This table lists the bulk modulus and minimum optical phonon frequency of 8 crystals of three elements, as calculated with PET-OMat-S in UPET. No calculation is involved in the mean atomic mass, which is taken from the formula.

| crystal | bulk modulus (GPa) | min. optical phonon at Γ (cm⁻¹) | mean atomic mass (u) |
|---|---|---|---|
| FeCoB2 (Pmn2_1) | 275 | 189 | 34 |
| Lu2Fe3Si5 (Ibam) | 158 | 82 | 66 |
| CoPt2Si6 (Immm) | 154 | 85 | 69 |
| Ni4SiGe3 (P2_1/m) | 139 | 74 | 60 |
| HfTiGe2 (R-3m) | 106 | 146 | 93 |
| Sc2FeSe4 (spinel) | 61 | 58 | 66 |
| Na2PdAs2 (Cmcm) | 25 | 37 | 60 |
| Ge4Se5S3 (C2) | 17 | 27 | 65 |

- As a rule, a higher minimum optical phonon frequency goes with a higher bulk modulus in this table, though not in every case.
- Not every pair follows this. For HfTiGe2, the minimum optical phonon frequency is higher than for Lu2Fe3Si5 (146 cm⁻¹ against 82 cm⁻¹), but the bulk modulus is lower (106 GPa against 158 GPa).
- With 275 GPa, FeCoB2 has the highest bulk modulus listed, while Ge4Se5S3 has the lowest at 17 GPa.
- The 3 crystals that contain iron have a mean bulk modulus of 165 GPa, the others one of 88 GPa.